### Change in volume per atom and substitution energy of point defects in crystals that contain phosphorus

With UPET 0.3.1, the change in volume per atom and substitution energy were computed at the PET-MAD-S 1.6 level for 8 point defects in crystals that contain phosphorus, which are collected in the following table.

```
crystal,crystal structure,defect,change in volume (%),substitution energy (eV)
MoP,WC type,"Zr-doped, cell of 36 atoms",1.2,-0.932
ZnGeP2,P-4m2,"S-doped, cell of 32 atoms",0.4,-0.115
AlInSbP,P3m1,"Sn-doped, cell of 36 atoms",0.4,0.575
AlGa5As2P4,P3m1,"Hg-doped, cell of 36 atoms",1.1,1.126
LaP,rock salt,"Ca-doped, cell of 32 atoms",-0.3,1.327
Al2AsP,R3m,"Sn-doped, cell of 28 atoms",1.7,1.348
AlP,NiAs type,"Ge-doped, cell of 72 atoms",0.2,1.671
ZnSiP2,I-42d,"Sb-doped, cell of 32 atoms",2.1,1.778
```

Among the listed crystals, the change in volume per atom of Sb-doped ZnSiP2 is largest and that of Ca-doped LaP is smallest, with 2.1 % and -0.3 % respectively. In this table, the change in volume per atom does not follow the substitution energy in any clear way.

Only neutral defects are included, and their energies are taken relative to the pure elements with which atoms are exchanged.